**Sheets that contain selenium: band gap, effective electron mass and effective hole mass**

Here we compare 9 sheets that contain selenium by their band gap, effective electron mass and effective hole mass. Every value comes from an r2SCAN+rVV10 calculation in VASP 6.6.1. We take the structures as relaxed with r2SCAN+D3(BJ) and do not relax them again.

```
crystal              form  band gap (eV)  electron mass (mₑ)  hole mass (mₑ)
BiSb5Te7Se2      2 layers            0.5               0.122           1.102
In4Se3S          2 layers            1.5               0.185           3.382
In2TeSe      single layer            1.8               0.195           3.518
Ga2SeS       single layer            2.7               0.196           3.145
Ga4SeS3      single layer            2.8               0.239           3.949
W2SeS3       single layer            1.9               0.305           0.405
Mo4Se7S      single layer            1.6               0.511           0.598
AgSbP2Se6    single layer            1.6               0.522           0.989
Hf2Sn2Se5S3  single layer            1.2               0.641           0.341
```

Where the effective hole mass is larger, the effective electron mass tends to be smaller. With an effective hole mass of 3.949 mₑ, Ga4SeS3 outranks BiSb5Te7Se2 at 1.102 mₑ. Its effective electron mass, however, comes out larger: 0.239 mₑ for Ga4SeS3 against 0.122 mₑ for BiSb5Te7Se2. Hf2Sn2Se5S3 has the largest effective electron mass in the table, 0.641 mₑ, while BiSb5Te7Se2 has the smallest, 0.122 mₑ.